Densities, crystals that contain zirconium

The table lists densities for 9 crystals that contain zirconium, calculated with r2SCAN in VASP. The mean atomic mass is fixed by the formula and is not a result of the runs.

```
crystal,mean atomic mass (u),density (g/cm³)
ZrBe5 (R32),22.71,3.2
ZrSiO4 (P2_1),30.55,5.1
Zr3SiGe2N8 (Pm),39.93,4.6
ZrHfTi2Si8 (Pm),49.18,5.3
Zr6C5N (P-3m1),51.78,6.6
ZrHfTi2N4 (Cccm),52.68,8.2
Zr4Ag4Si5Ge3 (I-42m),72.17,6.9
ZrAlWC (P-3m1),78.51,8.7
ZrTa5Ge3C3 (P3m1),104.16,10.0
```

On the whole, mean atomic mass follows density: the higher the density, the higher the mean atomic mass, with exceptions. ZrSiO4 and Zr3SiGe2N8 go against this: ZrSiO4 has the higher density (5.1 g/cm³ against 4.6 g/cm³) but the lower mean atomic mass (30.55 u against 39.93 u). The volume per atom is 14.371 Å³ for Zr3SiGe2N8 and 10.041 Å³ for ZrSiO4. This outweighs the heavier atoms of Zr3SiGe2N8, so Zr3SiGe2N8 is the less dense of the two. For the 3 crystals that contain carbon, mean density is 8.4 g/cm³. For all others it is 5.5 g/cm³.